Computed substitution energy, distance to the site's neighbours and density of states near the Fermi level for a set of platinum-doped crystals

Each of the 13 platinum-doped crystals in the table has its substitution energy, distance to the site's neighbours and density of states near the Fermi level from a calculation with HSE06, run in the unnamed code.

| crystal | crystal structure | defect | substitution energy (eV) | mean distance to neighbours (Å) | DOS within 0.4 eV of the Fermi level (states/eV per atom) |
|---|---|---|---|---|---|
| TiN | rock salt | Pt-doped, cell of 54 atoms | 7.89 | 2.30 | 0.28 |
| TiCo2 | cubic Laves | Pt-doped, cell of 24 atoms | -1.44 | 2.44 | 0.89 |
| Ni2Si3 | P6_3/mmc | Pt-doped, cell of 30 atoms | -0.43 | 2.47 | 0.21 |
| CaAl8Au4Si | P4mm | Pt-doped, cell of 28 atoms | -1.35 | 2.50 | 0.25 |
| MoP2 | Cmc2_1 | Pt-doped, cell of 36 atoms | 2.33 | 2.54 | 0.15 |
| AlRu | CsCl type | Pt-doped, cell of 32 atoms | 1.88 | 2.59 | 0.55 |
| V3Co | Pm-3n | Pt-doped, cell of 32 atoms | -1.68 | 2.63 | 0.63 |
| Al6CoRh2Ru3 | Cmmm | Pt-doped, cell of 48 atoms | -2.13 | 2.63 | 0.26 |
| Ir3Mo | P6_3/mmc | Pt-doped, cell of 24 atoms | 0.45 | 2.73 | 0.50 |
| AuSn | NiAs type | Pt-doped, cell of 32 atoms | -1.04 | 2.79 | 0.29 |
| Ir5Sn7 | I4mm | Pt-doped, cell of 36 atoms | -0.34 | 2.79 | 0.23 |
| In3Pd2 | P-3m1 | Pt-doped, cell of 30 atoms | -0.02 | 2.90 | 0.23 |
| Nb3Au2 | I4/mmm | Pt-doped, cell of 25 atoms | -0.88 | 3.01 | 0.52 |

The largest distance to the site's neighbours belongs to Pt-doped Nb3Au2 (3.01 Å), the smallest distance to the site's neighbours to Pt-doped TiN (2.30 Å). In this table, the substitution energy and the distance to the site's neighbours show no clear relation. All defects are taken as neutral. Their energies are given for atoms exchanged with the pure elements.